### Maximum atomic spin moment and formation energy in a set of crystals that contain germanium

For 10 crystals that contain germanium, the maximum atomic spin moment and formation energy were calculated with PBE, using VASP 6.6.1, and the results are collected in the following table. The mean atomic mass follows from the formula and is therefore not a calculated result.

```
crystal	mean atomic mass (u)	max. spin moment of an atom (μB)	formation energy (eV/atom)
Li2MnGe2 (Imma)	42.82	3.2	-0.101
CrPdGe (Pnma)	77.02	3.2	-0.164
Fe2Ru3SiGe2 (Pbam)	73.53	1.7	-0.170
HfMn6Ge2Sn4 (P6/mmm)	86.79	2.2	-0.175
Zr3Fe3Si10Ge2 (P2)	48.18	1.2	-0.219
Zn6Ni7Ge2 (Fd-3m)	63.23	0.0	-0.228
ScMnSiGe2 (Cmmm)	54.65	0.0	-0.270
MnRh2Ge (Heusler)	83.35	3.7	-0.429
Sc3Co2SiGe2 (Cmcm)	53.26	0.0	-0.744
Mn2GeO4 (spinel)	35.21	4.4	-1.477
```

Li2MnGe2 shows the highest formation energy in the table (−0.101 eV/atom), while the lowest belongs to Mn2GeO4 (−1.477 eV/atom). In this table, the mean atomic mass and the formation energy show no clear relation.